# A table of estimated Vickers hardness and bulk modulus for crystals of space group R3m

This table gives calculated values of estimated Vickers hardness and bulk modulus for 11 crystals of space group R3m. The calculations were done with PET-OMAD-S in UPET. The mean atomic mass in the table is not a result of the calculations. It follows directly from the chemical formula.

```json
[
  {"crystal": "Si8GeSn", "mean atomic mass (u)": 42, "estimated Vickers hardness (GPa)": 6.2, "bulk modulus (GPa)": 78.0},
  {"crystal": "In5As2P3", "mean atomic mass (u)": 82, "estimated Vickers hardness (GPa)": 4.2, "bulk modulus (GPa)": 60.1},
  {"crystal": "Al4Sb3As", "mean atomic mass (u)": 69, "estimated Vickers hardness (GPa)": 4.4, "bulk modulus (GPa)": 53.9},
  {"crystal": "B4Sb2AsP", "mean atomic mass (u)": 49, "estimated Vickers hardness (GPa)": 12.6, "bulk modulus (GPa)": 120.8},
  {"crystal": "Ga2In5P7", "mean atomic mass (u)": 66, "estimated Vickers hardness (GPa)": 5.0, "bulk modulus (GPa)": 68.2},
  {"crystal": "In2SbAs", "mean atomic mass (u)": 107, "estimated Vickers hardness (GPa)": 3.3, "bulk modulus (GPa)": 44.9},
  {"crystal": "Al2In2Sb3As", "mean atomic mass (u)": 90, "estimated Vickers hardness (GPa)": 3.4, "bulk modulus (GPa)": 47.7},
  {"crystal": "Al5B2P7", "mean atomic mass (u)": 27, "estimated Vickers hardness (GPa)": 7.4, "bulk modulus (GPa)": 94.6},
  {"crystal": "Ga2PN", "mean atomic mass (u)": 46, "estimated Vickers hardness (GPa)": 8.5, "bulk modulus (GPa)": 108.4},
  {"crystal": "Al2In3As4N", "mean atomic mass (u)": 71, "estimated Vickers hardness (GPa)": 4.4, "bulk modulus (GPa)": 66.5},
  {"crystal": "GaBSbAs", "mean atomic mass (u)": 69, "estimated Vickers hardness (GPa)": 7.3, "bulk modulus (GPa)": 79.1}
]
```

As a rule, crystals with a higher estimated Vickers hardness also have a higher bulk modulus, though there are exceptions. Compare Al4Sb3As with In5As2P3. Although Al4Sb3As has the higher estimated Vickers hardness of the two (4.4 GPa and 4.2 GPa), its bulk modulus of 53.9 GPa is lower than the 60.1 GPa of In5As2P3. Among the crystals in the table, 3 contain boron. Their mean bulk modulus is 98.2 GPa, whereas the mean for the others is 66.0 GPa.